**Point defects in crystals that contain molybdenum: change in volume per atom and density of states near the Fermi level**

Calculations with r2SCAN in the unnamed code gave the change in volume per atom and density of states near the Fermi level listed here for 11 point defects in crystals that contain molybdenum.

| crystal | crystal structure | defect | change in volume (%) | DOS within 0.4 eV of the Fermi level (states/eV per atom) |
|---|---|---|---|---|
| TaMoN2 | P-6 | 11.1% Nb | 0.026 | 0.500 |
| W6MoN7 | P-6m2 | 14.3% Cl | 9.291 | 0.469 |
| TiW2MoO8 | Cm | 6.25% N | 2.276 | 0.202 |
| Re3MoO12 | P4/mmm | F-doped, cell of 32 atoms | 0.499 | 0.223 |
| TaMoC2 | P-6m2 | 11.1% Nb | 0.071 | 0.481 |
| MoP | WC type | La-doped, cell of 36 atoms | 4.035 | 0.414 |
| MgMnMo2N4 | P-3m1 | 25% C | -1.349 | 0.164 |
| NiMoP2 | P6_3/mmc | Mn-doped, cell of 32 atoms | -0.349 | 0.320 |
| W3MoSi8 | C2/m | Ga-doped, cell of 36 atoms | 0.459 | 0.136 |
| WMo3N4 | Cm | Sn-doped, cell of 32 atoms | 1.730 | 0.353 |
| MoN | P6_3mc | Pt-doped, cell of 48 atoms | 0.869 | 0.357 |

The change in volume per atom is largest for W6MoN7 with 14.3% Cl (9.291 %) and smallest for MgMnMo2N4 with 25% C (-1.349 %). Within this table, the change in volume per atom does not follow the density of states near the Fermi level in any clear way.